# Ionisation energy, electron affinity and band gap across a set of films with (110) faces

This update covers 9 films with (110) faces, with the ionisation energy, electron affinity and band gap of each calculated with PBE+rVV10L in VASP. For the geometry, we relied on structures relaxed earlier with PBE.

```
crystal       crystal structure                    film  ionisation energy (eV)  electron affinity (eV)  band gap (eV)
NaCl(110)             rock salt                  10.1 Å                    6.23                    2.08           4.15
BaSrO2(110)              P4/mmm                   5.4 Å                    2.90                    1.38           1.53
Ge2N2O(110)                Imm2                  11.8 Å                    6.83                    5.18           1.65
NaLaO2(110)            I4_1/amd                   6.8 Å                    3.72                    1.86           1.86
TiSnS4(110)                Imma                  10.2 Å                    6.29                    5.43           0.86
GaSb(110)           zinc blende                  13.2 Å                    4.49                    4.14           0.36
CsI(110)              CsCl type                  16.5 Å                    4.96                    1.71           3.25
K2IBr(110)               P4/mmm                   8.9 Å                    5.21                    2.05           3.16
NaLiCl2(110)                  –  8 Å, Li at the surface                    6.88                    2.43           4.46
```

As a rough rule here, the higher the ionisation energy, the larger the electron affinity. Compare NaCl(110) with GaSb(110). The ionisation energy is higher for NaCl(110) (6.23 eV against 4.49 eV), but the electron affinity of NaCl(110) is smaller (2.08 eV against 4.14 eV). TiSnS4(110) and NaLiCl2(110) break the tendency too, since NaLiCl2(110) reaches the higher ionisation energy (6.88 eV against 6.29 eV) but ends up with the smaller electron affinity (2.43 eV against 5.43 eV). Of the crystals in the table, TiSnS4(110) has the largest electron affinity, at 5.43 eV, and BaSrO2(110) the smallest, at 1.38 eV. With an ionisation energy of 6.23 eV for NaCl(110) and 6.29 eV for TiSnS4(110), the two are close, yet the electron affinity is 2.08 eV for NaCl(110) and 5.43 eV for TiSnS4(110).